### Summary of mean nearest-neighbour distance and Debye temperature for crystals that contain gallium

For 8 crystals that contain gallium we calculated the mean nearest-neighbour distance and Debye temperature with PET-OMAD-S+D3(BJ) in UPET. The values are set out in the following table.

| crystal | structure | mean nearest-neighbour distance (Å) | elastic Debye temperature (K) |
|---|---|---|---|
| Ga4InSb5 | I-4m2 | 2.6351 | 220.5 |
| AlGa2Sb3 | I-4m2 | 2.6193 | 248.5 |
| LiGaSe2 | P-3m1 | 2.5953 | 271.6 |
| AlGa3In2Sb2As4 | C2 | 2.5051 | 246.7 |
| Al4GaP5 | Imm2 | 2.3443 | 481.7 |
| Sc2GaIn3N6 | C2/m | 2.1957 | 568.3 |
| Ga6InN7 | R3m | 1.9431 | 544.3 |
| Zn3GaBN4 | Cc | 1.7451 | 353.8 |

Crystals whose Debye temperature is higher mostly show a smaller mean nearest-neighbour distance. This does not hold for every pair. Sc2GaIn3N6 has the higher Debye temperature (568.3 K against 353.8 K for Zn3GaBN4), yet its mean nearest-neighbour distance is larger: 2.1957 Å against 1.7451 Å.

For Debye temperature, the extremes are Sc2GaIn3N6 at 568.3 K and Ga4InSb5 at 220.5 K, the former being the highest and the latter the lowest in the table. The 3 crystals that contain antimony have a mean Debye temperature of 238.6 K, against 443.9 K for the remainder.